Data on formation energy and volume per atom for crystals of space group Pmm2 that contain palladium

Listed below are 8 crystals of space group Pmm2 that contain palladium with their formation energy and volume per atom, as obtained from PBE calculations in the unnamed plane-wave code. The mean atomic mass follows directly from the formula of each crystal and is not a result of the calculations.

| crystal | formation energy (eV/atom) | mean atomic mass (u) | volume per atom (Å³) |
|---|---|---|---|
| Co2PdRuSi8 | -0.36 | 45.8 | 14.212 |
| Pd2PtRuSi8 | -0.32 | 61.1 | 15.942 |
| In4Ni6CuPd | -0.03 | 81.8 | 16.512 |
| In4Ni6AuPd | -0.06 | 92.9 | 16.979 |
| In4Ni6AgPd | -0.02 | 85.5 | 16.984 |
| In4Co6AgPd | 0.21 | 85.6 | 17.172 |
| ZnCd2Pd | -0.21 | 99.2 | 17.939 |
| BaPd2BiSb | -0.72 | 136.2 | 26.050 |

Where the mean atomic mass is higher, the volume per atom is mostly larger as well. An exception is In4Ni6AuPd: its mean atomic mass is higher than that of In4Ni6AgPd (92.9 u against 85.5 u), but its volume per atom is smaller (16.979 Å³ against 16.984 Å³).